**Computed mean nearest-neighbour distance and density for crystals that contain ruthenium**

We calculated the mean nearest-neighbour distance and density of 9 crystals that contain ruthenium with PBEsol, using VASP, and list them in the following table. The mean atomic mass is not a calculated result but follows from the chemical formula.

| crystal | mean nearest-neighbour distance (Å) | mean atomic mass (u) | density (g/cm³) |
|---|---|---|---|
| PtRu3 (Pmmm) | 2.63 | 124.57 | 15.06 |
| Al4RhRu3 (Im-3m) | 2.58 | 64.26 | 8.11 |
| LiGa2Ru (Heusler) | 2.59 | 61.86 | 7.67 |
| Pd2RuBi3 (R-3c) | 2.75 | 156.81 | 12.12 |
| ZrTiRuN3 (P3m1) | 2.14 | 47.03 | 7.69 |
| SrTiRu6Si4 (P6/mmm) | 2.51 | 71.19 | 7.58 |
| Cu3Ru5 (Im-3m) | 2.56 | 87.00 | 11.21 |
| Co6NiRuSi16 (Fm-3m) | 2.31 | 40.11 | 5.19 |
| HfRuSn2O6 (Fm-3m) | 2.14 | 61.30 | 7.98 |

The density is highest for PtRu3, at 15.06 g/cm³, and lowest for Co6NiRuSi16, at 5.19 g/cm³. Crystals with a higher mean atomic mass tend to have a higher density as well. The trend does not hold for SrTiRu6Si4 and HfRuSn2O6, among others: SrTiRu6Si4 has the higher mean atomic mass of the two (71.19 u against 61.30 u) but a lower density (7.58 g/cm³ against 7.98 g/cm³). Although the atoms of SrTiRu6Si4 are heavier, its density is below that of HfRuSn2O6. Its volume per atom of 15.6 Å³, compared with 12.8 Å³ for HfRuSn2O6, accounts for this.